### Computed volume per atom and density of states near the Fermi level for crystals that contain ruthenium

For each of 14 crystals that contain ruthenium, the table shows the volume per atom and density of states near the Fermi level. These are calculated values (PBEsol, VASP).

| crystal | structure | volume per atom (Å³) | DOS within 0.2 eV of the Fermi level (states/eV per atom) |
|---|---|---|---|
| CoRu2 | fluorite | 14.1 | 1.491 |
| CoRu2 | CdI2 type | 12.4 | 1.365 |
| Ni3IrRu4 | Fmm2 | 12.5 | 1.262 |
| PtRu5 | P-3m1 | 13.6 | 1.026 |
| Ru6CN2 | P312 | 11.1 | 0.932 |
| RuGe2 | I4/mmm | 14.8 | 0.930 |
| VRuN | P4/nmm | 10.3 | 0.769 |
| RuWC | R3m | 11.5 | 0.612 |
| Ru2NClF2 | Pmmm | 13.4 | 0.530 |
| CaRuPbO4 | I4mm | 13.0 | 0.459 |
| Al5Ni2IrRu2 | P4mm | 12.7 | 0.452 |
| NiRu3Si3Ge | Pm | 13.3 | 0.383 |
| Al3CuPtRu | Pmmm | 15.9 | 0.361 |
| Ga2RhRu | Heusler | 13.4 | 0.283 |

- By volume per atom, Al3CuPtRu comes out on top with 15.9 Å³ and VRuN at the bottom with 10.3 Å³.
- Knowing the density of states near the Fermi level of a crystal in this table says little about its volume per atom.
- The 3 crystals that contain nitrogen have a mean volume per atom of 11.6 Å³, the rest one of 13.4 Å³.